# Computed values of mean nearest-neighbour distance and surface energy in films with (010) faces that contain oxygen

The workflow computed mean nearest-neighbour distance and surface energy for 8 films with (010) faces that contain oxygen. It used PET-MAD-S 1.6 as the method and UPET 0.3.1 as the program. The results are collected in the following table.

\begin{tabular}{lrrrr}
\hline
crystal & crystal structure & film & mean nearest-neighbour distance (Å) & surface energy (J/m²) \\
\hline
MgZn2CdO4(010) & Amm2 & 12.0 Å & 1.94 & 2.7 \\
ZrO2(010) & P2\_1/c & 10.4 Å & 2.04 & 2.6 \\
Ca2SnO4(010) & Pbam & 14.5 Å & 2.13 & 1.5 \\
SiGeO4(010) & Cmmm & 9.2 Å & 1.79 & 1.3 \\
ZrTiO4(010) & P2\_12\_12 & 10.3 Å & 1.90 & 1.3 \\
HfTiO4(010) & P2\_1/m & 7.7 Å & 1.85 & 0.7 \\
ZrWN2O2(010) & Pc & 5.1 Å & 1.91 & 0.5 \\
CaV2O6(010) & C2/m & 3.7 Å & 1.75 & 0.4 \\
\hline
\end{tabular}

Sorting by mean nearest-neighbour distance gives a rough picture of the surface energy. Crystals with a larger mean nearest-neighbour distance mostly also have a higher surface energy. Compare ZrWN2O2(010) with SiGeO4(010). The mean nearest-neighbour distance is 1.91 Å for ZrWN2O2(010) and 1.79 Å for SiGeO4(010), so it is larger for ZrWN2O2(010). The surface energy is 0.5 J/m² for ZrWN2O2(010) and 1.3 J/m² for SiGeO4(010), which is lower for ZrWN2O2(010). The largest mean nearest-neighbour distance in the table is that of Ca2SnO4(010), 2.13 Å. The smallest is that of CaV2O6(010), 1.75 Å.